We calculate the mean nearest-neighbour distance and density of 15 crystals that contain germanium with PET-MAD-S 1.6, using UPET, and collect the results in the table below. The formula alone fixes the mean atomic mass, so this column does not come from the calculations.

```
crystal	mean nearest-neighbour distance (Å)	mean atomic mass (u)	density (g/cm³)
Si3GeC4 (P-43m)	1.9025	25.6	3.963
ScTaSiGeO8 (I-4m2)	1.7454	37.9	5.825
SiGeSnN4 (P2_1/m)	1.8047	39.4	5.026
Ca3GeO (Pm-3m)	2.5475	41.8	3.329
Ti3NbSi2Ge2 (Pmm2)	2.6745	54.7	5.808
Ni6Ge2P (P-62m)	2.2779	58.7	8.461
Ge2SeS (Pmm2)	2.5642	64.1	4.842
Zr4Si3Ge (P2/m)	2.7369	65.2	5.765
SiGe6Sn (P3m1)	2.4765	72.8	5.024
Ge2TeS (Pm)	2.5091	76.2	4.733
Nb3Ge (Pm-3n)	2.6581	87.8	8.474
ScGeBiTe2S2 (Imm2)	2.5825	92.3	5.414
LaRh2Ge2 (I4/mmm)	2.6173	98.0	8.719
Ge2Sb2Te3SeS (Cm)	2.6693	98.1	5.390
Hf2Ge (I4/mcm)	2.7584	143.2	12.446
```

As the mean nearest-neighbour distance rises, the mean atomic mass tends to rise too. Ti3NbSi2Ge2 and Ge2TeS go against the tendency. The mean nearest-neighbour distance of Ti3NbSi2Ge2 is larger (2.6745 Å, compared with 2.5091 Å), and still its mean atomic mass is lower: 54.7 u compared with 76.2 u. The mean nearest-neighbour distance is 2.7369 Å for Zr4Si3Ge and 2.7584 Å for Hf2Ge, almost equal. The mean atomic mass, however, is 65.2 u for Zr4Si3Ge and 143.2 u for Hf2Ge. The mean nearest-neighbour distance is largest for Hf2Ge, at 2.7584 Å, and smallest for ScTaSiGeO8, at 1.7454 Å.